Crystals that contain tin: mean nearest-neighbour distance and density

The following table collects mean nearest-neighbour distance and density for 15 crystals that contain tin. These are calculated values, obtained with r2SCAN using the unnamed code. The mean atomic mass in the table is not a result of the calculations. It follows directly from the formula.

```
crystal             mean atomic mass (u)  mean nearest-neighbour distance (Å)  density (g/cm³)
Ge2SnN4 (I-42d)                    45.71                                 1.88             6.12
VSnO4 (P-42_1m)                    38.94                                 1.93             5.93
Li8SnO6 (P6_3cm)                   18.01                                 1.94             3.05
Si5Sn3 (P-43m)                     62.07                                 2.48             4.08
Si7Sn5 (Cm)                        65.85                                 2.48             4.25
GeSn (Pmma)                        95.67                                 2.60             5.50
Cu2AgSn (Amm2)                     88.42                                 2.69             9.31
NiPd2Sn (Heusler)                  97.56                                 2.69            10.78
NaSn2As2 (C2/m)                    82.05                                 2.77             5.24
InAu2Sn (P3m1)                    156.87                                 2.77            10.90
Y4Pt4Ge3Sn (P-43m)                122.71                                 2.79             9.03
BaCuSn3 (I4mm)                    111.40                                 2.86             6.87
Ag2Au3Sn (C2/m)                   154.23                                 2.86            13.84
SnSb (Pmna)                       120.23                                 3.08             7.04
InSn3 (I4/mmm)                    117.74                                 3.31             7.23
```

- Of all the crystals listed, Ag2Au3Sn has the highest density, at 13.84 g/cm³. The lowest density belongs to Li8SnO6, at 3.05 g/cm³.
- There is a tendency in the table for the density to be higher where the mean atomic mass is higher.
- We should not read too much into this tendency. For Si7Sn5 the mean atomic mass is 65.85 u and for VSnO4 it is 38.94 u, so Si7Sn5 has the higher mean atomic mass. Its density, however, is lower, at 4.25 g/cm³ against 5.93 g/cm³.
- Si7Sn5 has heavier atoms than VSnO4, yet it is less dense. This follows from the room its atoms occupy, 25.753 Å³ per atom against 10.900 Å³, since density is the mean atomic mass divided by the volume per atom.
- Although GeSn and NiPd2Sn differ little in mean atomic mass (95.67 u against 97.56 u), their densities are clearly apart: 5.50 g/cm³ against 10.78 g/cm³.